# Crystals that contain iodine compared by band gap, formation energy and effective electron mass

Calculated with rev-vdW-DF2 in Quantum ESPRESSO 7.5, the band gap, formation energy and effective electron mass of 7 crystals that contain iodine are collected in the table below. The mean atomic mass is not a calculated result. It follows directly from the formula.

| crystal | structure | band gap (eV) | formation energy (eV/atom) | mean atomic mass (u) | electron mass (mₑ) |
|---|---|---|---|---|---|
| Ge3SnI8 | P-6m2 | 1.2 | -0.539 | 113 | 0.7 |
| CdGe2I6 | P-3m1 | 1.8 | -0.705 | 113 | 0.6 |
| Sr3SnI8 | P3m1 | 1.9 | -1.742 | 116 | 0.4 |
| SrPbAsI | R3m | 1.4 | -1.118 | 124 | 0.4 |
| SnPbI4 | R-3m | 1.9 | -0.870 | 139 | 0.3 |
| Ge3SnI8 | P3m1 | 1.6 | -0.698 | 113 | 0.3 |
| Sn2SbS2I3 | Cmc2_1 | 0.7 | -0.601 | 100 | 0.3 |

Where band gap is larger, formation energy is usually lower. Compare CdGe2I6 with SrPbAsI. The band gap of CdGe2I6 is larger (1.8 eV against 1.4 eV), yet its formation energy (-0.705 eV/atom) is higher than that of SrPbAsI (-1.118 eV/atom).